For 11 films with (100) faces, the work function and density of states near the Fermi level given below were calculated with PBEsol using GPAW.

| crystal | crystal structure | film | work function (eV) | DOS within 0.2 eV of the Fermi level (states/eV per atom) |
|---|---|---|---|---|
| Ta9Ga4Pb2(100) | – | 10 Å, Pb at the surface | 4.2 | 0.61 |
| FeNi4(100) | C2/m | 3.6 Å | 5.0 | 1.59 |
| TiCd(100) | P4/nmm | 7.2 Å | 3.8 | 1.34 |
| TaNbRu2(100) | P2/m | 9.0 Å | 4.5 | 0.61 |
| Al6Cu(100) | C2/m | 16.8 Å | 4.2 | 0.41 |
| Mg2Hg(100) | Pnma | 9.2 Å | 3.6 | 0.35 |
| Ga13W6Ge2(100) | – | 14 Å, Ge at the surface | 4.6 | 0.53 |
| CoPtSiGe(100) | P2_1 | 8.9 Å | 4.7 | 0.30 |
| TiMo(100) | Cmmm | 6.3 Å | 3.7 | 1.50 |
| Mn2CuSn(100) | Ama2 | 4.3 Å | 4.5 | 1.08 |
| W2Mo3(100) | C2/m | 10.5 Å | 4.2 | 0.84 |

FeNi4(100) shows the largest work function in the table (5.0 eV), while Mg2Hg(100) shows the smallest work function (3.6 eV). The table shows no clear relation between the density of states near the Fermi level and the work function.